For 8 films that contain zinc, the minimum direct gap, electron affinity, ionisation energy and surface energy were calculated with r2SCAN, using GPAW, and are listed below.

\begin{tabular}{lrrrrrr}
\hline
crystal & crystal structure & film & minimum direct gap (eV) & electron affinity (eV) & ionisation energy (eV) & surface energy (J/m²) \\
\hline
CaZn2P2(11-20) & P-3m1 & 4.0 Å & 2.1 & 2.72 & 4.701 & 0.81 \\
ZnSe(10-10) & P6\_3mc & 10.4 Å & 1.9 & 3.88 & 5.816 & 0.49 \\
Zn3Se2S(100) & Cmc2\_1 & 17.6 Å & 2.5 & 3.63 & 6.107 & 0.39 \\
ZnTe(110) & zinc blende & 4.3 Å & 2.8 & 2.89 & 5.622 & 0.26 \\
ZnCdTe2(100) & Pmn2\_1 & 6.8 Å & 2.4 & 3.31 & 5.705 & 0.26 \\
ZnHgTeS(11-20) & P3m1 & 6.5 Å & 1.8 & 4.04 & 5.847 & 0.24 \\
HgZnTe2(11-20) & R3m & 4.4 Å & 2.1 & 3.47 & 5.463 & 0.17 \\
ZnHg2Te3(010) & Imm2 & 13.3 Å & 1.0 & 4.21 & 5.192 & 0.16 \\
\hline
\end{tabular}

In the table, the minimum direct gap of ZnTe(110) (2.8 eV) is the largest, and that of ZnHg2Te3(010) (1.0 eV) the smallest. The minimum direct gap and the electron affinity tend to move in opposite directions: where the minimum direct gap is larger, the electron affinity is mostly smaller.

Compared with CaZn2P2(11-20), Zn3Se2S(100) has a larger minimum direct gap (2.5 eV against 2.1 eV) but an electron affinity that is larger (3.63 eV against 2.72 eV). This pair runs against the tendency. A mean minimum direct gap of 1.6 eV is found for the 3 crystals that contain mercury, compared with 2.3 eV for the rest.